The table lists the maximum atomic spin moment and maximum gap near the Fermi level of 17 point defects in crystals that contain hafnium, calculated with PBEsol in VASP. Before these calculations, all structures were relaxed with PBE.

```
crystal	crystal structure	defect	max. spin moment of an atom (μB)	max. gap near the Fermi level (eV)
HfSiC2	Cm	Nb-doped, −1.5% biaxial strain in the (11-20) plane, cell of 32 atoms	0.2	0.7
HfSn3O8	C2/m	12.5% N	0.6	0.8
Zr2HfSiO8	Cmmm	Nb-doped, cell of 48 atoms	0.8	1.6
Zr3Hf3N4O6	Cm	C-doped, cell of 32 atoms	0.3	2.0
ZrHf2TiO8	Pm	Hf vacancy (site 1 of 2), cell of 23 atoms	0.6	2.1
ZrHfTi2O8	I-4m2	Ti vacancy (site 2 of 2), cell of 35 atoms	0.6	2.1
HfSiO4	F-43m	Ag-doped, cell of 24 atoms	0.2	2.4
Zr4HfO10	I4/m	Nb-doped, cell of 60 atoms	0.8	2.5
SrHfO3	I4/mcm	Bi-doped, cell of 40 atoms	0.5	2.9
HfTiO4	P2_1/m	H interstitial, cell of 25 atoms	0.3	3.1
Zr3HfO8	I-42m	Nb-doped, cell of 24 atoms	0.7	3.2
HfGeO4	I4_1/a	Ge vacancy, cell of 23 atoms	0.6	3.4
Hf2SiGeO8	I-4	Hf vacancy (site 1 of 2), cell of 23 atoms	0.6	3.6
ZrHfSi2O8	I-4m2	Si vacancy (site 1 of 2), cell of 35 atoms	0.7	3.7
ZrHfGe2O8	I-4	Al-doped, cell of 24 atoms	0.1	3.8
ZrHfO4	P-4m2	6.25% F	0.3	4.0
HfO2	P2_1/c	La-doped, cell of 24 atoms	0.3	4.1
```

The maximum atomic spin moment shows no systematic dependence on the maximum gap near the Fermi level among these crystals.